For 10 crystals that contain oxygen, minimum direct gaps were computed. The method was vdW-DF-C09, and the program was SIESTA. The table shows the results. Before these calculations, the structures had been relaxed with PBE. Unlike the other values, the mean atomic mass is fixed by the formula.

| crystal | structure | minimum direct gap (eV) | mean atomic mass (u) |
|---|---|---|---|
| Ba3Nb2PbO9 | P6_3/mmc | 2.92 | 63 |
| KLaZr2O6 | Pmma | 3.33 | 46 |
| NaLiNb2O6 | R3 | 3.14 | 31 |
| KLaZr2O6 | Fm-3m | 2.52 | 46 |
| CsLiNb2O6 | R3m | 2.93 | 42 |
| Ba2LiReO6 | Fm-3m | 1.89 | 56 |
| TiWO5 | Pmn2_1 | 1.78 | 45 |
| ZrTiO4 | P2_1 | 2.64 | 34 |
| LaTaO4 | Cmc2_1 | 3.48 | 64 |
| BaSc2TiO6 | R32 | 2.25 | 37 |

The minimum direct gap is largest for LaTaO4 (3.48 eV) and smallest for TiWO5 (1.78 eV). Here the minimum direct gap says little about the mean atomic mass. No clear trend is seen.

The minimum direct gap is almost equal for Ba3Nb2PbO9 (2.92 eV) and CsLiNb2O6 (2.93 eV). The mean atomic mass is not: 63 u for Ba3Nb2PbO9, 42 u for CsLiNb2O6. The crystals that contain titanium number 3. Their minimum direct gap is 2.22 eV on average, against 2.89 eV for the others.